Computed values of mean nearest-neighbour distance and work function for films with (110) faces

Listed below are 6 films with (110) faces with their mean nearest-neighbour distance and work function, as computed with WC in SIESTA.

```
crystal,crystal structure,film,mean nearest-neighbour distance (Å),work function (eV)
NiCu(110),P4/mmm,7.0 Å,2.424,4.8
Al3Rh(110),P4/mmm,6.0 Å,2.614,4.4
FeNi(110),P4/mmm,3.5 Å,2.393,4.3
CuSn4(110),Ccce,8.3 Å,2.682,4.0
Ti(110),fcc,10.0 Å,2.768,2.7
LuS(110),rock salt,11.3 Å,2.618,2.6
```

The work function ranges from 2.6 eV for LuS(110) to 4.8 eV for NiCu(110). In general, the work function is smaller where the mean nearest-neighbour distance is larger. Although NiCu(110) has a larger mean nearest-neighbour distance than FeNi(110) (2.424 Å and 2.393 Å), its work function of 4.8 eV is larger than the 4.3 eV of FeNi(110). Al3Rh(110) and LuS(110) differ little in mean nearest-neighbour distance, 2.614 Å compared with 2.618 Å, but considerably in work function, 4.4 eV compared with 2.6 eV.